Effective hole mass, transverse speed of sound and Young's modulus of crystals that contain sulfur

Here you will find 13 crystals that contain sulfur, each with its effective hole mass, transverse speed of sound and Young's modulus as calculated in VASP at the PBE level.

```
crystal            hole mass (mₑ)  transverse speed of sound (km/s)  Young's modulus (GPa)
Cu3AgSO (R3m)                4.42                              1.21                   23.4
Si2TeS3 (C2)                 1.88                              2.32                   38.0
BaNa2S2 (P-3m1)              0.99                              2.62                   51.3
Na3SbSe2S2 (Fmm2)            0.83                              1.53                   20.5
Ga4TeSeS2 (Pm)               0.81                              1.90                   39.5
Si2Te3S (C2)                 0.80                              1.66                   26.6
TiTl2As2S6 (P-3)             0.51                              1.72                   35.7
MgS (rock salt)              0.50                              4.46                  127.2
Lu2CdS4 (spinel)             0.46                              2.08                   66.0
Zn2Cd2HgS5 (R3m)             0.31                              2.03                   55.2
MgZn3TeS3 (Amm2)             0.29                              2.53                   66.9
Lu2HgS4 (spinel)             0.25                              1.90                   62.9
ZnHgS2 (P6_3mc)              0.16                              1.93                   58.0
```

A higher Young's modulus tends to come with a smaller effective hole mass in this table. It does not hold for MgS and ZnHgS2. Here the crystal with the higher Young's modulus, MgS (127.2 GPa against 58.0 GPa), is also the one whose effective hole mass is larger (0.50 mₑ against 0.16 mₑ).